### Crystals of space group Imm2: calculated minimum direct gap, effective hole mass and mean nearest-neighbour distance

Calculations with r2SCAN+D3(BJ) in the unnamed code provided the minimum direct gap, effective hole mass and mean nearest-neighbour distance of 10 crystals of space group Imm2, which are listed in the table below.

| crystal | minimum direct gap (eV) | hole mass (mₑ) | mean nearest-neighbour distance (Å) |
|---|---|---|---|
| Zn4CdTe4Se | 1.60 | 0.258 | 2.58 |
| In5AsP4 | 0.87 | 0.161 | 2.55 |
| Cd3SeS2 | 1.34 | 0.327 | 2.55 |
| AlGaInAs3 | 1.06 | 0.156 | 2.48 |
| WMo3S8 | 1.65 | 0.714 | 2.40 |
| Ga5AsP4 | 1.83 | 0.252 | 2.36 |
| Ga5AsP3N | 0.90 | 0.210 | 2.26 |
| YSc2Ga2N5 | 1.43 | 0.441 | 2.17 |
| LuYIn2O6 | 2.89 | 1.307 | 2.12 |
| AgNO2 | 1.87 | 1.610 | 1.50 |

With 1.610 mₑ, the effective hole mass of AgNO2 is the largest in the table. That of AlGaInAs3, 0.156 mₑ, is the smallest. The table shows a tendency for the effective hole mass to be larger in crystals whose minimum direct gap is larger. The trend does not hold for Ga5AsP4 and YSc2Ga2N5. Although the minimum direct gap of Ga5AsP4 is larger, at 1.83 eV compared with 1.43 eV, its effective hole mass is smaller: 0.252 mₑ against 0.441 mₑ. Splitting the table by whether the crystals contain arsenic gives a mean effective hole mass of 0.195 mₑ for those 4 and 0.776 mₑ for the rest.